This table holds calculated substitution energy and change in volume per atom for 9 niobium-doped crystals that contain sulfur. The calculations used r2SCAN+D3(BJ) and were run in the unnamed plane-wave code.

```
crystal	crystal structure	defect	substitution energy (eV)	change in volume (%)
SiS2	CdI2 type	Nb-doped, cell of 27 atoms	-0.3	2.451
W2Se3S	P3m1	Nb-doped, cell of 24 atoms	-1.1	0.496
MoSeS	P-6m2	Nb-doped, cell of 24 atoms	-1.0	0.406
WMoSeS3	P3m1	Nb-doped, cell of 24 atoms	-1.0	0.363
TiS2	CdI2 type	Nb-doped, cell of 27 atoms	1.0	0.048
TaS2	R-3m	Nb-doped, cell of 24 atoms	0.0	0.005
Hf3Te2S4	P3m1	Nb-doped, cell of 36 atoms	2.6	-1.224
Zr2TiSe4S2	P3m1	Nb-doped, cell of 36 atoms	1.9	-1.632
ZrTiS4	P-3m1	Nb-doped, cell of 24 atoms	1.9	-2.601
```

The change in volume per atom is largest for Nb-doped SiS2 (2.451 %) and smallest for Nb-doped ZrTiS4 (-2.601 %). Where the substitution energy is higher, the change in volume per atom is mostly smaller. Nb-doped SiS2 does not follow this: its substitution energy is higher than that of Nb-doped MoSeS (-0.3 eV against -1.0 eV), yet its change in volume per atom is larger (2.451 % against 0.406 %). I split the table into the 3 crystals that contain titanium and the others. The mean change in volume per atom is -1.395 % in the first group and 0.416 % in the second.

Defect energies are for atoms exchanged with the pure elements, and the defects are neutral.